Computed distance to the site's neighbours and gap between filled and empty levels in point defects in crystals that contain oxygen

All distance to the site's neighbours and gap between filled and empty levels values in the following table come from optPBE-vdW calculations in VASP. The table covers 16 point defects in crystals that contain oxygen.

| crystal | crystal structure | defect | mean distance to neighbours (Å) | gap between filled and empty levels (eV) |
|---|---|---|---|---|
| MgO | rock salt | Ge-doped, cell of 54 atoms | 2.26 | 2.85 |
| WO3 | P4/ncc | Te-doped, cell of 32 atoms | 1.93 | 1.02 |
| La2O3 | P-3m1 | V-doped, cell of 45 atoms | 2.57 | 0.87 |
| SiO2 | I-42d | 6.25% Fe | 1.80 | 0.80 |
| Li3PO4 | Pmn2_1 | N-doped, cell of 32 atoms | 1.63 | 0.62 |
| ZnO | zinc blende | Cd-doped, cell of 32 atoms | 2.21 | 0.61 |
| InGaZnO4 | R3m | Cr-doped, cell of 28 atoms | 2.06 | 0.48 |
| GeO2 | Pbcn | Se-doped, cell of 24 atoms | 2.30 | 0.33 |
| BaAl2O4 | P6_322 | 8.33% Pb | 2.17 | 0.33 |
| ScVO4 | I4_1/a | In-doped, cell of 24 atoms | 2.10 | 0.20 |
| AlAgO2 | Pna2_1 | P-doped, cell of 32 atoms | 2.34 | 0.15 |
| CaSiO3 | cubic perovskite | Bi-doped, cell of 40 atoms | 2.07 | 0.00 |
| CaWO4 | I4_1/a | V-doped, cell of 24 atoms | 1.74 | 0.00 |
| Y2ZnNiO6 | R-3 | Al-doped, cell of 40 atoms | 1.93 | 0.00 |
| SrO | rock salt | As-doped, cell of 32 atoms | 2.86 | 0.00 |
| SnO2 | P4_2/mnm | Y-doped, cell of 24 atoms | 2.23 | 0.00 |

No crystal in the table has a distance to the site's neighbours above that of As-doped SrO (2.86 Å) or below that of N-doped Li3PO4 (1.63 Å). Among these crystals, knowing the gap between filled and empty levels tells me little about the distance to the site's neighbours.